# Table of calculated elastic constant C33 and Poisson's ratio for crystals of space group P4/mmm

For 11 crystals of space group P4/mmm, the elastic constant C33 and Poisson's ratio were calculated with PET-OMat-S using UPET 0.3.1. The results are collected in the following table.

| crystal | C33 (GPa) | Poisson's ratio |
|---|---|---|
| La2CuAg | 70.27 | 0.34 |
| MnCrTe2 | 119.86 | 0.28 |
| MnAl2Ag | 138.75 | 0.28 |
| MnGa2Ir | 138.81 | 0.33 |
| ZnAl3Pd12 | 174.49 | 0.39 |
| Ti2Al5Co | 191.39 | 0.25 |
| VNi2RuSi8 | 236.32 | 0.31 |
| MgCoO2 | 238.32 | 0.33 |
| Sr2NbAlO6 | 271.62 | 0.23 |
| Al4CoNiIr2 | 277.02 | 0.37 |
| Ti2TaAlRu4 | 386.26 | 0.28 |

The Poisson's ratio ranges from 0.23 for Sr2NbAlO6 to 0.39 for ZnAl3Pd12. Sorting the crystals by elastic constant C33 does not bring out any consistent trend in the Poisson's ratio.